Comparing Young's modulus and elastic constant C12 across crystals of two elements

I calculated the Young's modulus and elastic constant C12 of 10 crystals of two elements with r2SCAN. The program used was GPAW. The results are collected in the table.

| crystal | structure | Young's modulus (GPa) | C12 (GPa) |
|---|---|---|---|
| SrPb2 | CdI2 type | 42.03 | 24 |
| HgSe | zinc blende | 36.88 | 45 |
| CoGe | P2_13 | 224.02 | 129 |
| HgS | P3_221 | 30.49 | 8 |
| LaMg | CsCl type | 50.91 | 29 |
| TaRu3 | Cu3Au type | 351.14 | 234 |
| WSe3 | ReO3 type | 89.12 | 35 |
| Cd6Mo | Fm-3m | 99.22 | 66 |
| Au2Se | Pn-3m | 7.03 | 62 |
| TiZn3 | Cu3Au type | 125.39 | 100 |

TaRu3 has a Young's modulus of 351.14 GPa. This is the highest Young's modulus in the table. Au2Se has the lowest Young's modulus, at 7.03 GPa. In most cases, a higher Young's modulus goes with a higher elastic constant C12. Comparing SrPb2 and Au2Se shows an exception. The Young's modulus is higher for SrPb2 (42.03 GPa) than for Au2Se (7.03 GPa). The elastic constant C12, however, is lower for SrPb2 (24 GPa) than for Au2Se (62 GPa).